# Electron affinity, ionisation energy and surface energy of films that contain scandium

The following table contains electron affinity, ionisation energy and surface energy for 16 films that contain scandium. The values were calculated with GPAW at the PBEsol level.

```json
[
  {"crystal": "Sc2GeTe4(100)", "crystal structure": "I-4m2", "film": "5.9 Å", "electron affinity (eV)": 4.28, "ionisation energy (eV)": 4.94, "surface energy (J/m²)": 0.27},
  {"crystal": "Sc2TaNbO8(001)", "crystal structure": "Immm", "film": "3.4 Å", "electron affinity (eV)": 4.28, "ionisation energy (eV)": 6.43, "surface energy (J/m²)": 0.98},
  {"crystal": "Sc2TeSeO(11-20)", "crystal structure": "R3m", "film": "3.7 Å", "electron affinity (eV)": 4.20, "ionisation energy (eV)": 5.62, "surface energy (J/m²)": 0.54},
  {"crystal": "Sc2GeS4(100)", "crystal structure": "I-4m2", "film": "7.8 Å", "electron affinity (eV)": 4.10, "ionisation energy (eV)": 4.69, "surface energy (J/m²)": 0.45},
  {"crystal": "ScTlSe2(11-20)", "crystal structure": "R-3m", "film": "5.8 Å", "electron affinity (eV)": 3.89, "ionisation energy (eV)": 4.44, "surface energy (J/m²)": 0.68},
  {"crystal": "ScAl2InO6(10-10)", "crystal structure": "P-3m1", "film": "11.2 Å", "electron affinity (eV)": 3.87, "ionisation energy (eV)": 5.78, "surface energy (J/m²)": 1.18},
  {"crystal": "ScInN2(001)", "crystal structure": "I4_1/amd", "film": "4.5 Å", "electron affinity (eV)": 3.80, "ionisation energy (eV)": 3.85, "surface energy (J/m²)": 1.09},
  {"crystal": "ScInCu2O4(010)", "crystal structure": "C2/m", "film": "6.5 Å", "electron affinity (eV)": 3.72, "ionisation energy (eV)": 4.66, "surface energy (J/m²)": 0.99},
  {"crystal": "Sc2GaInO6(10-10)", "crystal structure": "P-3m1", "film": "11.7 Å", "electron affinity (eV)": 3.49, "ionisation energy (eV)": 5.50, "surface energy (J/m²)": 0.99},
  {"crystal": "MgScSe2I(100)", "crystal structure": "I-4m2", "film": "4.3 Å", "electron affinity (eV)": 3.49, "ionisation energy (eV)": 5.19, "surface energy (J/m²)": 0.20},
  {"crystal": "ScNbC2(10-10)", "crystal structure": "R-3m", "film": "3.7 Å", "electron affinity (eV)": 3.44, "ionisation energy (eV)": 3.58, "surface energy (J/m²)": 2.92},
  {"crystal": "Sc2GaN3(10-10)", "crystal structure": "P-3m1", "film": "10.8 Å", "electron affinity (eV)": 3.34, "ionisation energy (eV)": 4.40, "surface energy (J/m²)": 3.25},
  {"crystal": "ScInO3(0001)", "crystal structure": "R-3", "film": "4.8 Å", "electron affinity (eV)": 3.24, "ionisation energy (eV)": 5.44, "surface energy (J/m²)": 1.31},
  {"crystal": "Sc2Al3InN6(10-10)", "crystal structure": "P31m", "film": "14.8 Å", "electron affinity (eV)": 2.20, "ionisation energy (eV)": 4.30, "surface energy (J/m²)": 1.47},
  {"crystal": "Sc2TiSiO7(010)", "crystal structure": "Cm", "film": "4.3 Å", "electron affinity (eV)": 2.12, "ionisation energy (eV)": 5.34, "surface energy (J/m²)": 1.41},
  {"crystal": "Y2ScAlO6(11-20)", "crystal structure": "P-6m2", "film": "5.3 Å", "electron affinity (eV)": 1.91, "ionisation energy (eV)": 4.88, "surface energy (J/m²)": 1.28}
]
```

Crystals with a larger electron affinity tend to have a lower surface energy. This tendency is not followed by Sc2TaNbO8(001) and MgScSe2I(100). Although Sc2TaNbO8(001) has the larger electron affinity (4.28 eV against 3.49 eV), its surface energy is higher (0.98 J/m² against 0.20 J/m²). When the 3 crystals that contain nitrogen are taken separately, their mean surface energy is 1.94 J/m², against 1.02 J/m² for all others.